### Crystals of three elements: maximum atomic spin moments

This table gives calculated values of the maximum atomic spin moments for 9 crystals of three elements. The calculations were carried out with TPSS in VASP. The atomic positions and cell shapes were optimized in advance with another method, PBE. The mean atomic mass needs no calculation, since it is determined by the formula of each crystal.

```
crystal   structure  max. spin moment of an atom (μB)  mean atomic mass (u)
TaVTe8         P422                             0.889                 125.3
VAlBi        P3_112                             0.944                  95.6
Ta3AlCo8        R3m                             0.544                  86.8
FeNi6Pt        Pmm2                             2.974                  75.4
Hf2VN3       I4/mmm                             1.411                  75.0
SrCo2As2     I4/mmm                             0.544                  71.1
VAlSb        P3_112                             0.585                  66.6
TiBrCl       P4/nmm                             1.703                  54.4
SrCo2P2      I4/mmm                             0.410                  53.5
```

The mean atomic mass does not follow the maximum atomic spin moment in any evident way here.